**Log entry, crystals of two elements: maximum zone-centre phonon frequency without LO shift, elastic constant C12 and lattice thermal conductivity at 300 K**

We ran r2SCAN calculations in VASP on 6 crystals of two elements and collected their maximum zone-centre phonon frequency without LO shift, elastic constant C12 and lattice thermal conductivity at 300 K in the table below.

| crystal | structure | max. phonon at Γ, no LO shift (cm⁻¹) | C12 (GPa) | lattice thermal conductivity at 300 K (W/(m K)) |
|---|---|---|---|---|
| ZrO2 | P4_2/nmc | 648.2 | 228 | 5 |
| Cu2O | Pn-3m | 653.6 | 121 | 4 |
| MgO | zinc blende | 516.1 | 116 | 125 |
| ZnTe | zinc blende | 177.4 | 39 | 21 |
| TiO2 | I4_1/amd | 638.7 | 150 | 11 |
| GaN | zinc blende | 548.3 | 155 | 216 |

The maximum zone-centre phonon frequency without LO shift and the lattice thermal conductivity at 300 K mostly move in opposite directions here, with a few crystals out of step. An exception to watch for is GaN. Its maximum zone-centre phonon frequency without LO shift of 548.3 cm⁻¹ is above the 177.4 cm⁻¹ of ZnTe, and still its lattice thermal conductivity at 300 K (216 W/(m K)) is higher than that of ZnTe (21 W/(m K)). The maximum zone-centre phonon frequency without LO shift ranges from 177.4 cm⁻¹ for ZnTe up to 653.6 cm⁻¹ for Cu2O.